VASP 6.6.1 calculations with r2SCAN give the band gaps of the 10 crystals that contain zirconium listed here. Before these calculations, each structure was relaxed with PBE. Unlike the other columns, the mean atomic mass is fixed by the formula alone.

```
crystal	band gap (eV)	mean atomic mass (u)
ZrO2 (rutile)	4.061	41.1
ZrTi3O8 (P3m1)	3.856	30.2
ZrHf2SiO8 (Cmm2)	3.139	50.4
ZrTi2Pb3O9 (Pmm2)	2.569	63.5
ZrGe2SnO6 (P4/mmm)	1.819	45.1
Zr2Mn3Fe3N2 (P-4m2)	0.000	54.3
ZrHfN2 (Pmmn)	0.000	74.4
ZrHfTaNb2N5 (Imm2)	0.000	70.7
Zr2TiN3 (I4/mmm)	0.000	45.4
Zr2GeSn2C3 (Cmm2)	0.000	66.1
```

Averaged over the 5 crystals that contain oxygen, the band gap is 3.089 eV. The remaining crystals average 0.000 eV. Band gap and mean atomic mass tend to move in opposite directions across the table.

An exception is ZrTi2Pb3O9: its band gap is larger than that of Zr2TiN3 (2.569 eV against 0.000 eV), yet its mean atomic mass is higher (63.5 u against 45.4 u). A further exception is ZrHf2SiO8: its band gap is larger than that of ZrGe2SnO6 (3.139 eV vs. 1.819 eV), yet its mean atomic mass is higher (50.4 u vs. 45.1 u).